Calculations with rev-vdW-DF2, run in VASP, supplied the effective hole mass and energy above the bulk of the 8 sheets that contain bromine collected in the table below.

```
crystal             form  hole mass (mₑ)  energy above the bulk (J/m²)
In2IBr      single layer           0.389                         0.335
InBr        single layer           0.617                         0.324
In2BrCl         3 layers           0.260                         0.316
Ge2PBr          2 layers           0.440                         0.276
Al2InTlBr8      2 layers           0.862                         0.233
AlTlBr4         2 layers           0.720                         0.231
Ni2BrCl3    single layer           0.828                         0.226
CdSnI3Br        2 layers           0.834                         0.200
```

The largest effective hole mass in the table belongs to Al2InTlBr8, at 0.862 mₑ, while In2BrCl sits at the other end with 0.260 mₑ. The energy above the bulk and the effective hole mass tend to pull in opposite directions: where the energy above the bulk is higher, the effective hole mass is usually smaller. Not every crystal follows suit. Although Al2InTlBr8 exceeds Ni2BrCl3 in energy above the bulk, with 0.233 J/m² against 0.226 J/m², its effective hole mass of 0.862 mₑ is larger than that of Ni2BrCl3, which is 0.828 mₑ.